UPET calculations with PET-OMat-S provided the volume per atom, Poisson's ratio, Debye temperature and bulk modulus of the 7 crystals of space group I4/mmm that contain nitrogen in the table.

```
crystal,volume per atom (Å³),Poisson's ratio,elastic Debye temperature (K),bulk modulus (GPa)
Ga2FeNi5N2,10.80,0.3534,426,192.9
Nb2VCN2,10.65,0.2870,641,261.9
Zr4HfTi2WN8,11.26,0.2832,580,260.6
Zr3Hf2N5,11.94,0.2721,531,243.5
Ti2VN3,9.36,0.2552,819,260.0
Zr3CN2,12.45,0.2349,660,232.4
HfTi2CN2,10.69,0.2289,678,252.5
```

Crystals with a higher Poisson's ratio generally have a lower Debye temperature. Although Nb2VCN2 has a higher Poisson's ratio than Zr3Hf2N5 (0.2870 and 0.2721), its Debye temperature of 641 K is higher than the 531 K of Zr3Hf2N5.